# Films that contain arsenic, band gap, surface energy, electron affinity and ionisation energy

Calculated band gap, surface energy, electron affinity and ionisation energy for 14 films that contain arsenic (PBEsol, VASP).

<table>
<tr><th>crystal</th><th>crystal structure</th><th>film</th><th>band gap (eV)</th><th>surface energy (J/m²)</th><th>electron affinity (eV)</th><th>ionisation energy (eV)</th></tr>
<tr><td>Ca3AsN(001)</td><td>Pnma</td><td>6.6 Å</td><td>0.6</td><td>0.824</td><td>1.60</td><td>2.18</td></tr>
<tr><td>Ga5SbAs4(010)</td><td>Imm2</td><td>10.2 Å</td><td>0.3</td><td>0.666</td><td>4.31</td><td>4.59</td></tr>
<tr><td>AlGaAsN(11-20)</td><td>R3m</td><td>5.3 Å</td><td>0.5</td><td>0.544</td><td>4.34</td><td>4.84</td></tr>
<tr><td>Ga4SbAsP2(010)</td><td>Cm</td><td>8.0 Å</td><td>0.9</td><td>0.664</td><td>4.12</td><td>5.02</td></tr>
<tr><td>GaIn2As3(100)</td><td>Imm2</td><td>8.4 Å</td><td>0.9</td><td>0.558</td><td>3.99</td><td>4.93</td></tr>
<tr><td>Ga4InSb2As3(010)</td><td>Cm</td><td>8.4 Å</td><td>0.8</td><td>0.563</td><td>3.99</td><td>4.78</td></tr>
<tr><td>Ga3In2As5(010)</td><td>Cm</td><td>8.2 Å</td><td>1.0</td><td>0.588</td><td>3.98</td><td>4.95</td></tr>
<tr><td>AlGa4As5(11-20)</td><td>R3m</td><td>4.0 Å</td><td>1.6</td><td>0.580</td><td>3.74</td><td>5.31</td></tr>
<tr><td>Al2In3SbAs4(010)</td><td>Cm</td><td>4.3 Å</td><td>1.5</td><td>0.501</td><td>3.70</td><td>5.24</td></tr>
<tr><td>AlIn4As2P3(11-20)</td><td>R3m</td><td>8.3 Å</td><td>1.2</td><td>0.598</td><td>3.99</td><td>5.21</td></tr>
<tr><td>Ga2In2SbAs3(010)</td><td>Cm</td><td>8.5 Å</td><td>0.9</td><td>0.497</td><td>3.95</td><td>4.82</td></tr>
<tr><td>Mg2AsI(11-20)</td><td>R3m</td><td>8.8 Å</td><td>1.3</td><td>0.300</td><td>3.80</td><td>5.13</td></tr>
<tr><td>CaAlAs(11-20)</td><td>P3m1</td><td>9.9 Å</td><td>0.3</td><td>0.786</td><td>3.40</td><td>3.72</td></tr>
<tr><td>AlIn2AsP2(11-20)</td><td>P3m1</td><td>4.1 Å</td><td>1.8</td><td>0.553</td><td>3.71</td><td>5.51</td></tr>
</table>

- There is a general tendency here for a higher ionisation energy to go with a larger band gap.
- Ga5SbAs4(010) goes against this: its ionisation energy is higher than that of Ca3AsN(001) (4.59 eV against 2.18 eV), yet its band gap of 0.3 eV is smaller than the 0.6 eV of Ca3AsN(001).
- AlGaAsN(11-20) and Ga4InSb2As3(010) also go against the trend. AlGaAsN(11-20) has the higher ionisation energy (4.84 eV against 4.78 eV), yet its band gap is smaller (0.5 eV against 0.8 eV).
- AlIn2AsP2(11-20) has the highest ionisation energy, at 5.51 eV. Ca3AsN(001) has the lowest, at 2.18 eV.